Calculated shear modulus and Poisson's ratio of crystals that contain nickel

This table covers 9 crystals that contain nickel. The columns give shear modulus and Poisson's ratio, calculated with PET-OMat-S in UPET. Unlike the other values, the mean atomic mass is fixed by the formula.

| crystal | shear modulus (GPa) | Poisson's ratio | mean atomic mass (u) |
|---|---|---|---|
| NiIrW2 (Pmmm) | 114.7 | 0.32 | 155 |
| NiCu3Pt2Ir3 (P31m) | 93.1 | 0.32 | 135 |
| Al2NiPt5 (I4/mmm) | 82.5 | 0.32 | 136 |
| Mn3Co2NiGe6 (Cmmm) | 82.0 | 0.26 | 65 |
| Co3Ni2Pd3 (Pmm2) | 71.3 | 0.30 | 77 |
| Al4Ni2AgRu (R-3m) | 57.3 | 0.33 | 54 |
| CoNiRu2Si8 (Cm) | 55.4 | 0.35 | 45 |
| TiCoNi2Si4 (Pm) | 48.5 | 0.35 | 42 |
| La2Ni4SiGe3 (Amm2) | 44.4 | 0.32 | 76 |

The shear modulus is highest for NiIrW2 (114.7 GPa) and lowest for La2Ni4SiGe3 (44.4 GPa). A higher mean atomic mass mostly goes with a higher shear modulus. La2Ni4SiGe3 does not follow this. Its mean atomic mass is higher than that of Al4Ni2AgRu, 76 u against 54 u. Yet its shear modulus is lower: 44.4 GPa against 57.3 GPa.